### Minimum optical phonon frequency and band gap of crystals of two elements

The following table holds 10 crystals of two elements. For each of them the minimum optical phonon frequency and band gap were calculated with PBE+D3, and the program used was Quantum ESPRESSO.

| crystal | structure | min. optical phonon at Γ (cm⁻¹) | band gap (eV) |
|---|---|---|---|
| BeO | wurtzite | 328 | 7.671 |
| Li2O | Pn-3m | −133 | 2.856 |
| SiC | wurtzite | 259 | 2.298 |
| AlP | wurtzite | 102 | 1.949 |
| Na2O | Pn-3m | −62 | 0.660 |
| CuCl | wurtzite | 37 | 0.628 |
| LiAl3 | Cu3Au type | 217 | 0.000 |
| Mg2Sn | antifluorite | 191 | 0.000 |
| Mg2Pb | antifluorite | 171 | 0.000 |
| AlCu | P4/mmm | 237 | 0.000 |

- For these crystals, the band gap does not rise or fall in any regular way with the minimum optical phonon frequency.
- The minimum optical phonon frequency is highest for BeO, at 328 cm⁻¹, and lowest for Li2O, at −133 cm⁻¹.
- The 3 crystals that contain oxygen have a mean minimum optical phonon frequency of 44 cm⁻¹, the others one of 173 cm⁻¹.

Band gaps calculated with PBE+D3 are usually smaller than measured ones. When you read the phonon frequencies below, look first for negative numbers. By convention these denote imaginary frequencies, which show that the structure in this form is not stable.